# Calculated transverse speed of sound and longitudinal speed of sound of crystals that contain strontium

The transverse speed of sound and longitudinal speed of sound of 18 crystals that contain strontium were calculated with PET-OMAD-S in UPET 0.3.1 and are listed below.

| crystal | structure | transverse speed of sound (km/s) | longitudinal speed of sound (km/s) |
|---|---|---|---|
| SrLa3 | Cu3Au type | 1.15 | 2.350 |
| SrPb3 | Cu3Au type | 1.28 | 2.450 |
| SrHg | CsCl type | 1.52 | 2.647 |
| Sr3Ca3Au2Hg2 | Amm2 | 1.45 | 2.784 |
| SrHBr | P4/nmm | 2.23 | 3.821 |
| SrGa2 | P6/mmm | 2.32 | 3.887 |
| NaSrAs | half-Heusler | 2.18 | 3.894 |
| Sr4H4Br3Cl | I4mm | 2.24 | 3.920 |
| BaSr3Cl8 | Pm-3m | 1.99 | 4.003 |
| BaSrWMoO8 | I-4 | 2.20 | 4.214 |
| Ba3SrLi4P4 | C2/m | 2.81 | 4.574 |
| Sr3Hf3Al16 | C2/m | 2.86 | 5.024 |
| Sr2HN | R-3m | 3.38 | 5.117 |
| SrZn2P2 | P-3m1 | 3.09 | 5.225 |
| SrF2 | fluorite | 2.85 | 5.267 |
| SrLiP | P6_3/mmc | 3.30 | 5.328 |
| SrLaCu4Si4 | Cmmm | 3.26 | 5.519 |
| SrAlSiH | P3m1 | 3.53 | 5.715 |

Transverse speed of sound and longitudinal speed of sound mostly rise together: a higher transverse speed of sound usually means a higher longitudinal speed of sound. SrHBr and BaSr3Cl8 go against this. SrHBr has the higher transverse speed of sound (2.23 km/s against 1.99 km/s), yet its longitudinal speed of sound is lower: 3.821 km/s against 4.003 km/s.